## Computed electron mean free path at 300 K and density for a set of crystals of space group R-3m that contain palladium

The following table contains calculated electron mean free path at 300 K and density for 6 crystals of space group R-3m that contain palladium. All calculations used r2SCAN and were run in the unnamed code.

| crystal | electron mean free path at 300 K (nm) | density (g/cm³) |
|---|---|---|
| Pd | 4.8 | 11.815 |
| Hf2Al3Pd | 5.8 | 8.915 |
| Pd5Pt3 | 5.9 | 15.439 |
| PdIrO2 | 12.2 | 10.900 |
| PdRhO2 | 19.9 | 8.325 |
| CoPdO2 | 48.7 | 8.007 |

The electron mean free path at 300 K ranges from 4.8 nm for Pd to 48.7 nm for CoPdO2. Crystals with a longer electron mean free path at 300 K generally have a lower density, although the trend is not without exceptions. The trend does not hold for Pd5Pt3 and Pd. The electron mean free path at 300 K is longer for Pd5Pt3 (5.9 nm) than for Pd (4.8 nm), but the density of Pd5Pt3, 15.439 g/cm³, is higher than the 11.815 g/cm³ of Pd. A mean electron mean free path at 300 K of 26.9 nm is found for the 3 crystals that contain oxygen, and a mean of 5.5 nm for all others.